The table lists the density, formation energy, mean nearest-neighbour distance and lattice parameter c of 6 crystals of space group P-62c, calculated with r2SCAN in VASP 6.6.1.

```json
[
  {"crystal": "V2WN3", "density (g/cm³)": 9.949, "formation energy (eV/atom)": -1.076, "mean nearest-neighbour distance (Å)": 2.098, "c (Å)": 5.4194},
  {"crystal": "V2WC3", "density (g/cm³)": 9.212, "formation energy (eV/atom)": -0.181, "mean nearest-neighbour distance (Å)": 2.137, "c (Å)": 5.4493},
  {"crystal": "W3PN2", "density (g/cm³)": 14.332, "formation energy (eV/atom)": 0.012, "mean nearest-neighbour distance (Å)": 2.261, "c (Å)": 6.0076},
  {"crystal": "W3P2N", "density (g/cm³)": 13.159, "formation energy (eV/atom)": -0.084, "mean nearest-neighbour distance (Å)": 2.371, "c (Å)": 6.2140},
  {"crystal": "Mo3As2P", "density (g/cm³)": 8.315, "formation energy (eV/atom)": -0.399, "mean nearest-neighbour distance (Å)": 2.511, "c (Å)": 6.5526},
  {"crystal": "Ca3Ag3AsP2", "density (g/cm³)": 5.240, "formation energy (eV/atom)": -0.875, "mean nearest-neighbour distance (Å)": 2.772, "c (Å)": 8.4322}
]
```

The formation energy and the density tend to rise together: a higher formation energy usually goes with a higher density. The tendency does not hold for Mo3As2P and V2WN3. Although the formation energy of Mo3As2P, −0.399 eV/atom, is higher than that of V2WN3, −1.076 eV/atom, its density of 8.315 g/cm³ is lower than the 9.949 g/cm³ of V2WN3.